### Density of states near the Fermi level and surface energy of films that contain silver

Here we have calculated the density of states near the Fermi level and surface energy for 8 films that contain silver, using PBEsol as the method and FLEUR MaX-R8.1 as the program, and collected the results in a table.

```
crystal       crystal structure    film  DOS within 0.2 eV of the Fermi level (states/eV per atom)  surface energy (J/m²)
AgSe(110)           zinc blende  12.4 Å                                                      0.908                  0.322
MgAg(10-10)                R-3m   4.3 Å                                                      0.467                  0.911
InAg2Sn(010)             P2_1/m   7.4 Å                                                      0.405                  0.607
LiAg2Sn(110)            Heusler   6.9 Å                                                      0.392                  0.818
Al2CuAg(110)               P4mm   7.9 Å                                                      0.385                  1.196
AgAu(11-20)                R-3m   8.6 Å                                                      0.347                  1.225
AlCuAg(100)                C2/m   6.6 Å                                                      0.310                  1.267
AlAg(11-20)             WC type  10.2 Å                                                      0.283                  1.066
```

If we sort the table by surface energy, AlCuAg(100) comes out on top with 1.267 J/m², and AgSe(110) sits at the bottom with 0.322 J/m². As a rule of thumb for this table, a higher surface energy mostly comes with a lower density of states near the Fermi level, even if not every pair of crystals follows it. The comparison of AgAu(11-20) with AlAg(11-20) goes against the trend. Although AgAu(11-20) has the higher surface energy of the two, 1.225 J/m² rather than 1.066 J/m², its density of states near the Fermi level is higher: 0.347 states/eV per atom against 0.283 states/eV per atom. The mean surface energy is 1.176 J/m² for the 3 crystals that contain aluminium and 0.777 J/m² for the crystals that remain.